The values in the table come from PET-OMAD-S calculations in UPET and give the c-axis lattice thermal conductivity at 300 K, density and mean nearest-neighbour distance of 14 crystals of space group I-42m.

<table>
<tr><th>crystal</th><th>c-axis lattice thermal conductivity at 300 K (W/(m K))</th><th>density (g/cm³)</th><th>mean nearest-neighbour distance (Å)</th></tr>
<tr><td>Cu3SbTe4</td><td>2.62</td><td>6.2</td><td>2.5770</td></tr>
<tr><td>CdAg2SnSe4</td><td>0.87</td><td>5.8</td><td>2.5892</td></tr>
<tr><td>InCd2AgSe4</td><td>3.15</td><td>5.7</td><td>2.6125</td></tr>
<tr><td>CdAg2SiSe4</td><td>0.58</td><td>5.6</td><td>2.4199</td></tr>
<tr><td>MgAg2SnTe4</td><td>1.16</td><td>5.5</td><td>2.7567</td></tr>
<tr><td>AlCd2AgSe4</td><td>2.50</td><td>5.4</td><td>2.4883</td></tr>
<tr><td>In4SbAsP2</td><td>12.32</td><td>5.3</td><td>2.6085</td></tr>
<tr><td>MgAg2SnSe4</td><td>0.62</td><td>5.2</td><td>2.5792</td></tr>
<tr><td>Zn2AlAgSe4</td><td>3.57</td><td>5.2</td><td>2.4363</td></tr>
<tr><td>Ga3AlAs4</td><td>24.07</td><td>4.9</td><td>2.4545</td></tr>
<tr><td>Al4As3N</td><td>25.24</td><td>3.8</td><td>2.1390</td></tr>
<tr><td>CaLi2GeO4</td><td>4.39</td><td>3.7</td><td>1.8902</td></tr>
<tr><td>Al4SbAsP2</td><td>25.19</td><td>3.3</td><td>2.4355</td></tr>
<tr><td>CaLi2SiO4</td><td>4.70</td><td>3.0</td><td>1.8152</td></tr>
</table>

On the whole, the density rises with the mean nearest-neighbour distance, with some exceptions. An exception is MgAg2SnSe4: its mean nearest-neighbour distance of 2.5792 Å is larger than that of CdAg2SiSe4 (2.4199 Å), while its density of 5.2 g/cm³ is lower than that of CdAg2SiSe4 (5.6 g/cm³). MgAg2SnTe4 and Cu3SbTe4 form a further exception: MgAg2SnTe4 has the larger mean nearest-neighbour distance (2.7567 Å against 2.5770 Å), yet its density of 5.5 g/cm³ is lower than the 6.2 g/cm³ of Cu3SbTe4. The density ranges from 3.0 g/cm³ for CaLi2SiO4 to 6.2 g/cm³ for Cu3SbTe4.